Band gap, ionisation energy and electron affinity for a set of films that contain antimony

The band gap, ionisation energy and electron affinity of 10 films that contain antimony are collected here. Each value is the result of a calculation with PBEsol in Quantum ESPRESSO 7.5. Before these calculations, the structures had been relaxed with PBE.

| crystal | crystal structure | film | band gap (eV) | ionisation energy (eV) | electron affinity (eV) |
|---|---|---|---|---|---|
| BSb(110) | zinc blende | 7.5 Å | 0.2 | 4.8 | 4.6 |
| B2SbP(11-20) | P3m1 | 8.7 Å | 0.3 | 4.9 | 4.6 |
| In3SbP2(110) | – | 13 Å, Sb at the surface | 0.3 | 4.3 | 4.0 |
| Al5B5Sb2As8(11-20) | – | 9 Å, Sb at the surface | 0.4 | 4.8 | 4.4 |
| Al5SbAsP3(100) | – | 8 Å, Sb at the surface | 1.2 | 5.4 | 4.3 |
| Ga3Sb2As(110) | – | 13 Å, As at the surface | 0.4 | 4.6 | 4.3 |
| LiSbSe2(010) | Cm | 11.4 Å | 0.6 | 5.0 | 4.4 |
| BaCdSbF(100) | P4/nmm | 9.3 Å | 0.8 | 3.3 | 2.5 |
| Ge15Sb2N18(0001) | – | 8 Å, Sb at the surface | 0.7 | 5.2 | 4.5 |
| GaSb(110) | – | 13 Å, Sb at the surface | 0.4 | 4.5 | 4.2 |

Where the electron affinity is larger, the ionisation energy is mostly higher too. Not every crystal fits. BSb(110) has the larger electron affinity (4.6 eV, against 4.3 eV for Al5SbAsP3(100)) but the lower ionisation energy (4.8 eV, against 5.4 eV).